The table below lists the change in volume per atom, distance to the site's neighbours, maximum gap near the Fermi level and substitution energy of 13 strontium-doped crystals, calculated with r2SCAN in the unnamed plane-wave code.

| crystal | crystal structure | defect | change in volume (%) | mean distance to neighbours (Å) | max. gap near the Fermi level (eV) | substitution energy (eV) |
|---|---|---|---|---|---|---|
| YP5 | P2_1/m | Sr-doped, cell of 36 atoms | 1.400 | 3.1308 | 0.227 | 1.331 |
| Y3Sc4N7 | R3m | Sr-doped, cell of 42 atoms | 1.022 | 2.5267 | 0.512 | 3.981 |
| Y3Sc2InN6 | P3m1 | Sr-doped, cell of 36 atoms | 1.238 | 2.5292 | 1.012 | 3.740 |
| BaYAgTe3 | Cmcm | Sr-doped, cell of 36 atoms | −0.792 | 3.6671 | 1.099 | 0.476 |
| K2PdCl4 | P4/mmm | Sr-doped, cell of 28 atoms | −2.299 | 3.0460 | 2.017 | −1.933 |
| KNbO3 | Amm2 | Sr-doped, cell of 30 atoms | −1.504 | 2.7843 | 2.137 | −2.324 |
| BaTiO3 | P4mm | Sr-doped, cell of 40 atoms | −1.051 | 2.8027 | 2.237 | −0.158 |
| PbTiO3 | P4mm | Sr-doped, cell of 40 atoms | 6.462 | 2.3826 | 2.298 | 5.887 |
| Ba3MoO6 | C2/m | Sr-doped, cell of 40 atoms | −1.653 | 2.4718 | 2.395 | −0.748 |
| BaCaTi2O6 | Amm2 | Sr-doped, cell of 40 atoms | −2.138 | 2.7913 | 2.553 | −0.224 |
| LaN3O6 | R3m | Sr-doped, cell of 50 atoms | 0.694 | 2.6582 | 2.607 | 2.935 |
| BaZnSO | Cmcm | Sr-doped, cell of 32 atoms | −1.220 | 2.7368 | 2.729 | 0.168 |
| Ca2NbBiO6 | Amm2 | Sr-doped, cell of 40 atoms | 0.402 | 2.5182 | 3.495 | −0.031 |

The highest substitution energy in the table belongs to Sr-doped PbTiO3, at 5.887 eV, while the lowest is that of Sr-doped KNbO3, at −2.324 eV. In most cases, a larger change in volume per atom is accompanied by a higher substitution energy. Compared with Sr-doped Y3Sc4N7, Sr-doped YP5 has the larger change in volume per atom (1.400 % against 1.022 %) and nevertheless the lower substitution energy (1.331 eV against 3.981 eV), contrary to the tendency. Separating the 3 crystals that contain nitrogen from the remainder gives mean values of the substitution energy of 3.552 eV and 0.244 eV, respectively. Only neutral defects are treated, with energies defined relative to the pure elements as the source and sink of atoms.